Calculations with SevenNet-0 in SevenNet were carried out for 7 point defects in crystals that contain silicon. The table gives the resulting outward shift of the neighbours, defect formation energy and maximum shift of a host atom.

```
crystal	crystal structure	defect	mean outward shift of neighbours (Å)	defect formation energy (eV)	max. shift of a host atom (Å)
CaSi2	P4_332	Ca-on-Si antisite, cell of 24 atoms	0.392	1.85	0.8
SrSi2	R-3m	Si vacancy, cell of 35 atoms	0.145	1.93	0.2
SiGe4SnN8	C2/m	N vacancy (next to 3 Ge and 1 Si), cell of 27 atoms	0.055	1.58	0.3
Si7Ge	Pm	Ge-on-Si antisite (site 1 of 7), cell of 32 atoms	0.047	-0.03	0.1
RuSi	P2_13	Si vacancy, cell of 31 atoms	-0.011	1.75	0.1
Si3Sn2C5	Cm	Si-on-Sn antisite (site 1 of 2), cell of 30 atoms	-0.177	-2.10	0.2
TiTaSi2	R-3m	Ta vacancy, cell of 27 atoms	-0.490	0.10	0.5
```

There is a general tendency for the outward shift of the neighbours to be larger in crystals with a higher defect formation energy. The tendency does not hold for the Si vacancy in SrSi2 and the Ca-on-Si antisite in CaSi2: with 1.93 eV the defect formation energy of the Si vacancy in SrSi2 is higher than the 1.85 eV of the Ca-on-Si antisite in CaSi2, while the outward shift of the neighbours of the Si vacancy in SrSi2, 0.145 Å, is smaller than that of the Ca-on-Si antisite in CaSi2, 0.392 Å. Of the crystals in the table, the Ca-on-Si antisite in CaSi2 has the largest outward shift of the neighbours at 0.392 Å, and the Ta vacancy in TiTaSi2 the smallest at -0.490 Å.

The defects considered are neutral. Their energies are given relative to the pure elements, with which atoms are exchanged.